Values for band gap, electron affinity, mean nearest-neighbour distance and surface energy of 10 films with (101) faces come from PBEsol calculations run in the unnamed code.

```
crystal         crystal structure    film  band gap (eV)  electron affinity (eV)  mean nearest-neighbour distance (Å)  surface energy (J/m²)
LaNbO4(101)                I4_1/a   9.7 Å          3.998                     1.3                               1.9447                  0.952
ZrSiO4(101)                I4_1/a  12.9 Å          3.622                     2.3                               1.7228                  1.643
CaWO4(101)                 I4_1/a   4.7 Å          5.035                     2.3                               1.8528                  0.499
CaMoO4(101)                I4_1/a   9.5 Å          3.674                     2.5                               1.8622                  0.592
HfGeO4(101)                I4_1/a  13.2 Å          3.422                     2.8                               1.8254                  1.685
YVO4(101)                  I4_1/a  13.7 Å          2.957                     3.0                               1.8030                  1.007
Bi2TeO2(101)               I4/mmm   7.6 Å          0.947                     3.2                               2.3520                  0.495
SrAlGaSe4(101)             P4/nbm   4.8 Å          2.287                     3.3                               2.4834                  0.317
SrAlGaS4(101)              P4/nbm   9.2 Å          2.435                     3.6                               2.3111                  0.734
GeO2(101)                P4_12_12   8.2 Å          3.266                     5.2                               1.7647                  0.500
```

The band gap ranges from 0.947 eV for Bi2TeO2(101) to 5.035 eV for CaWO4(101). Crystals with a larger electron affinity mostly have a smaller band gap. Compare GeO2(101) and Bi2TeO2(101): the electron affinity of GeO2(101) is larger (5.2 eV against 3.2 eV), while its band gap is larger (3.266 eV against 0.947 eV).